## Crystals of three elements compared by formation energy, longitudinal speed of sound, Young's modulus and heat capacity at 300 K

The table below lists the formation energy, longitudinal speed of sound, Young's modulus and heat capacity at 300 K of 16 crystals of three elements, all calculated with PBEsol in VASP.

| crystal | structure | formation energy (eV/atom) | longitudinal speed of sound (km/s) | Young's modulus (GPa) | isobaric heat capacity at 300 K (J/(K·mol of atoms)) |
|---|---|---|---|---|---|
| Cd4Se3S | P-43m | -0.5706 | 3.71 | 43 | 23.88 |
| MgZnSe2 | P3m1 | -0.9212 | 4.36 | 51 | 23.37 |
| MgZnSe2 | Cm | -0.9250 | 4.37 | 52 | 23.37 |
| Mg6BiAs3 | Cm | -0.4904 | 4.22 | 53 | 23.75 |
| BaLiBi | P6_3/mmc | -0.8776 | 3.15 | 55 | 23.93 |
| Zn3CdSe4 | P-43m | -0.6274 | 4.15 | 63 | 23.88 |
| Sn3TeSe2 | P-3m1 | -0.3921 | 3.83 | 77 | 25.60 |
| NaCaP | P-62m | -0.8003 | 6.19 | 80 | 23.87 |
| MgZn2O3 | P3m1 | -1.8981 | 6.39 | 115 | 19.52 |
| Sc2InN3 | P3m1 | -1.1517 | 6.63 | 124 | 19.03 |
| InB3P4 | P-4m2 | -0.1234 | 7.80 | 204 | 17.74 |
| Nb6IrSn | Pm-3 | -0.2939 | 5.54 | 225 | 24.72 |
| InB3P4 | I-42m | -0.0885 | 8.03 | 227 | 17.89 |
| NbAlO4 | P2/c | -2.9359 | 8.10 | 241 | 17.72 |
| MgScB4 | Pmmm | -0.5166 | 11.10 | 379 | 16.13 |
| Zr2HfB6 | R-3m | -1.0860 | 8.59 | 557 | 16.07 |

The heat capacity at 300 K ranges from 16.07 J/(K·mol of atoms) for Zr2HfB6 to 25.60 J/(K·mol of atoms) for Sn3TeSe2. Compare the heat capacity at 300 K with the longitudinal speed of sound: where the first is higher, the second is usually lower.

Nb6IrSn and Mg6BiAs3 go against this. The heat capacity at 300 K is higher for Nb6IrSn (24.72 J/(K·mol of atoms)) than for Mg6BiAs3 (23.75 J/(K·mol of atoms)), whereas the longitudinal speed of sound of Nb6IrSn, 5.54 km/s, is higher than that of Mg6BiAs3, 4.22 km/s. Averaged over the 4 crystals that contain boron, the heat capacity at 300 K is 16.96 J/(K·mol of atoms). For the remaining crystals the average is 22.72 J/(K·mol of atoms).